# Minimum optical phonon frequency and elastic constant C44 of crystals that contain germanium: calculated values

Below are 7 crystals that contain germanium. Their minimum optical phonon frequency and elastic constant C44 were computed at the LDA level with Quantum ESPRESSO 7.5.

| crystal | min. optical phonon at Γ (cm⁻¹) | C44 (GPa) |
|---|---|---|
| MgGeN2 (I-42d) | 253.3 | 141 |
| TiMnIrGe (F-43m) | 206.1 | 104 |
| ZrPdGe (half-Heusler) | 192.5 | 78 |
| ZrMnIrGe (F-43m) | 171.4 | 68 |
| HfMnIrGe (F-43m) | 173.5 | 67 |
| ZrGe2SnO6 (P4/mmm) | -271.6 | 53 |
| BaMgGe (half-Heusler) | 151.1 | 5 |

The highest elastic constant C44 in the table belongs to MgGeN2, at 141 GPa. The lowest belongs to BaMgGe, at 5 GPa. Compare any two crystals in the table. In most cases, the one with the higher minimum optical phonon frequency also has the higher elastic constant C44.

HfMnIrGe and ZrMnIrGe run against this tendency. Although HfMnIrGe has the higher minimum optical phonon frequency (173.5 cm⁻¹, compared with 171.4 cm⁻¹ for ZrMnIrGe), its elastic constant C44 of 67 GPa is lower than the 68 GPa of ZrMnIrGe. Take TiMnIrGe 104 GPa, ZrMnIrGe 68 GPa, HfMnIrGe 67 GPa. From one member to the next, a single element is replaced by the one below it in its group. Each step decreases the elastic constant C44.

Look at the signs of the phonon frequencies in the table. A negative value marks an imaginary frequency. Such a frequency tells us that this form of the structure is not stable.